**Crystals that contain caesium and their Poisson's ratio and density**

So far, 10 crystals that contain caesium have been calculated with PBE in VASP, and their Poisson's ratio and density are listed in the table.

| crystal | structure | Poisson's ratio | density (g/cm³) |
|---|---|---|---|
| Cs4I3Br | Im-3m | 0.2672 | 4.20 |
| CsK3Cl4 | R-3m | 0.2747 | 2.31 |
| CsScPBr | R3m | 0.2828 | 3.95 |
| Cs2WCl6 | Fm-3m | 0.2936 | 3.75 |
| Cs2TaNbO6 | Pmm2 | 0.3009 | 5.67 |
| CsRbHfF6 | P3m1 | 0.3115 | 4.79 |
| CsPbCl3 | cubic perovskite | 0.3140 | 3.97 |
| CsRbGeF6 | F-43m | 0.3205 | 3.71 |
| Cs2AgAsCl6 | Fm-3m | 0.3376 | 3.73 |
| Cs2AlAgBr6 | Fm-3m | 0.3818 | 4.47 |

For density, the range runs from 2.31 g/cm³ for CsK3Cl4 up to 5.67 g/cm³ for Cs2TaNbO6. No clear connection between density and Poisson's ratio appears in these results. Taking the 4 crystals that contain chlorine separately, their mean density is 3.44 g/cm³, and that of the others 4.46 g/cm³.

With PBE, calculated volumes tend to be slightly too large, and densities accordingly slightly too low. Calculations of this kind do not show whether all of these crystals can be made, and some exist only on paper.